Below are ionisation energy, electron affinity and band gap for 6 single layers. All numbers come from our own vdW-DF-cx calculations in Quantum ESPRESSO. We take structures that were relaxed beforehand with PBE, not with the method of these calculations.

```
crystal	ionisation energy (eV)	electron affinity (eV)	band gap (eV)
Y2S3	7.215	4.66	2.6
Y2Se3	6.760	4.67	2.1
HfS2	6.507	5.19	1.3
Y2Te3	5.914	4.71	1.2
Ge4Te3Se	4.440	3.52	0.9
Hf2Se3S	5.818	5.14	0.7
```

The table shows the band gap mostly following the ionisation energy: higher ionisation energy, larger band gap. Not every pair follows the pattern. For Hf2Se3S and Ge4Te3Se, the ionisation energies are 5.818 eV and 4.440 eV, so Hf2Se3S has the higher ionisation energy, yet the band gaps are 0.7 eV and 0.9 eV, and the band gap of Hf2Se3S is the smaller one.

For the band gap, Y2S3 leads the table with 2.6 eV, and Hf2Se3S comes last with 0.7 eV. Mean band gap: 2.0 eV for the 3 crystals that contain yttrium, 1.0 eV for all others.